Using VASP with PBEsol, we calculated the band gap, minimum optical phonon frequency and mean nearest-neighbour distance for 17 crystals of space group I-42m. The table shows what came out.

| crystal | band gap (eV) | min. optical phonon at Γ (cm⁻¹) | mean nearest-neighbour distance (Å) |
|---|---|---|---|
| Na2CdSnTe4 | 0.198 | 37.33 | 2.9582 |
| Tl2CdGeTe4 | 0.000 | -36.78 | 2.8647 |
| In4GeBi2Te | 0.000 | 27.53 | 2.7360 |
| Mg2GaAgTe4 | 1.179 | 36.15 | 2.6859 |
| MgZn3Te4 | 1.412 | 50.07 | 2.6494 |
| In4GeP2Te | 0.000 | 48.50 | 2.6176 |
| MgIn2Se4 | 0.961 | 62.53 | 2.5912 |
| KMg2InS4 | 2.287 | 83.27 | 2.5286 |
| Al3InAs4 | 1.282 | 73.51 | 2.4785 |
| Mg2AlAgSe4 | 1.737 | 42.75 | 2.4686 |
| MgAl2Se4 | 2.010 | 85.44 | 2.4368 |
| Al4As3P | 1.239 | 99.01 | 2.4101 |
| AlGa3P4 | 1.474 | 105.47 | 2.3565 |
| HfZnCu2S4 | 1.239 | 59.75 | 2.3011 |
| CaZn3O4 | 1.451 | 138.06 | 2.0065 |
| Na3VO4 | 3.877 | 131.92 | 1.9379 |
| YScAl2O6 | 3.000 | -236.32 | 1.9362 |

As a rule of thumb for this table, the mean nearest-neighbour distance is smaller in crystals whose band gap is larger. The tendency does not hold everywhere. Compare KMg2InS4 and HfZnCu2S4: the band gap is 2.287 eV for KMg2InS4 and 1.239 eV for HfZnCu2S4, while the mean nearest-neighbour distance is 2.5286 Å for KMg2InS4 and 2.3011 Å for HfZnCu2S4, so the mean nearest-neighbour distance of KMg2InS4 is larger. The largest mean nearest-neighbour distance belongs to Na2CdSnTe4 (2.9582 Å). The smallest mean nearest-neighbour distance belongs to YScAl2O6 (1.9362 Å).

One should expect the band gaps obtained with PBEsol to fall below the measured values in most cases. The table uses negative numbers for imaginary phonon frequencies. So wherever a negative frequency shows up, we can conclude that the structure is not stable in this form. Whether all of these crystals can be made is not something these calculations can answer, and some of them have so far only been described on paper.